## Substitution energy, distance to the site's neighbours and change in volume per atom computed for point defects in crystals that contain barium

For 11 point defects in crystals that contain barium, substitution energy, distance to the site's neighbours and change in volume per atom were calculated with PBE using Quantum ESPRESSO 7.5 and are tabulated below.

| crystal | crystal structure | defect | substitution energy (eV) | mean distance to neighbours (Å) | change in volume (%) |
|---|---|---|---|---|---|
| BaSrTi2O6 | P4mm | P-doped, cell of 40 atoms | 7.4 | 2.269 | 5.165 |
| Ba2SrTi3O9 | P4mm | Ga-doped, cell of 30 atoms | 5.8 | 2.009 | -0.220 |
| Ba2ZrNbO6 | Fm-3m | Sb-doped, cell of 40 atoms | 4.6 | 2.222 | 3.204 |
| BaCaTi2O6 | Pmm2 | Pb-doped, cell of 40 atoms | 4.0 | 2.495 | 1.198 |
| BaSr2Ti3O9 | P-3m1 | Cl-doped, cell of 30 atoms | 3.1 | 2.442 | 4.392 |
| BaCd2TeC | P3m1 | Sb-doped, cell of 30 atoms | 1.3 | 3.200 | -0.457 |
| BaFeF4 | Cmc2_1 | Ni-doped, cell of 24 atoms | 0.5 | 2.130 | -0.436 |
| BaSnS2 | P2_1/c | Sr-doped, cell of 32 atoms | 0.1 | 3.088 | -1.173 |
| BaF2 | fluorite | Sr-doped, cell of 24 atoms | 0.0 | 2.607 | -2.334 |
| Ba3Al3SiGe2 | R32 | As-doped, cell of 36 atoms | -0.6 | 2.563 | -0.035 |
| Ba2FeMoO6 | Fm-3m | V-doped, cell of 40 atoms | -0.7 | 1.945 | -1.203 |

Substitution energy and change in volume per atom tend to rise together. Compared with Cl-doped BaSr2Ti3O9, Ga-doped Ba2SrTi3O9 has the higher substitution energy (5.8 eV against 3.1 eV), yet its change in volume per atom of -0.220 % is smaller than the 4.392 % of Cl-doped BaSr2Ti3O9. The mean substitution energy is 5.1 eV among the 4 crystals that contain titanium and 0.7 eV among the others. Of all entries, P-doped BaSrTi2O6 has the highest substitution energy and V-doped Ba2FeMoO6 the lowest substitution energy, at 7.4 eV and -0.7 eV. The energies given are for neutral defects, taking the pure elements as the source and sink of atoms.